### Arsenic-doped crystals: maximum gap near the Fermi level, distance to the site's neighbours and change in volume per atom

We calculated the maximum gap near the Fermi level, distance to the site's neighbours and change in volume per atom of 8 arsenic-doped crystals with PBEsol, using the unnamed code, and collected the results in the table below.

```
crystal     crystal structure                      defect  max. gap near the Fermi level (eV)  mean distance to neighbours (Å)  change in volume (%)
Mg2SiO4                spinel  As-doped, cell of 28 atoms                                 1.2                             2.15                  8.76
Li2O             antifluorite  As-doped, cell of 48 atoms                                 2.8                             2.31                  7.19
MgCu2SiS4              Pmn2_1  As-doped, cell of 32 atoms                                 1.5                             2.37                  1.13
Zn2TeSe                 P-4m2  As-doped, cell of 32 atoms                                 0.9                             2.40                 -0.37
Pt2Bi2O7                Fd-3m  As-doped, cell of 44 atoms                                 0.6                             2.44                 -0.84
AlGa2In2P5                 Cm  As-doped, cell of 30 atoms                                 1.3                             2.46                  0.78
Na3SbSe4                I-43m  As-doped, cell of 32 atoms                                 0.4                             2.54                 -0.70
CsAg3S2                  C2/m  As-doped, cell of 36 atoms                                 0.3                             2.59                  0.53
```

There is a tendency for a larger distance to the site's neighbours to come with a smaller maximum gap near the Fermi level, with some exceptions. For As-doped MgCu2SiS4 against As-doped Mg2SiO4 it works the other way: the larger distance to the site's neighbours belongs to As-doped MgCu2SiS4 (2.37 Å against 2.15 Å), but the maximum gap near the Fermi level of As-doped MgCu2SiS4 is larger (1.5 eV against 1.2 eV). Of all the crystals listed, As-doped Li2O has the largest maximum gap near the Fermi level at 2.8 eV, while As-doped CsAg3S2 has the smallest at 0.3 eV.